The table below lists the band gaps of 11 crystals of space group R-3m, calculated with GLLB-SC in GPAW. The crystal structures were relaxed beforehand with another method, LDA. Unlike the other columns, the mean atomic mass comes from the chemical formula, not from the calculations.

| crystal | band gap (eV) | mean atomic mass (u) |
|---|---|---|
| Ba2PCl | 2.57 | 85 |
| MgZnO2 | 5.18 | 30 |
| SiC | 0.73 | 20 |
| Pb2TeSe | 0.91 | 155 |
| K2ICl | 7.43 | 60 |
| SiSn | 0.73 | 73 |
| SrZrN2 | 1.68 | 52 |
| SrHfN2 | 1.65 | 74 |
| SiGe | 0.73 | 50 |
| K2BrCl | 9.01 | 48 |
| NaYF4 | 12.57 | 31 |

Mean band gap: 0.73 eV for the 3 crystals that contain silicon, 5.12 eV for all others. The band gap does not follow the mean atomic mass in any clear way here.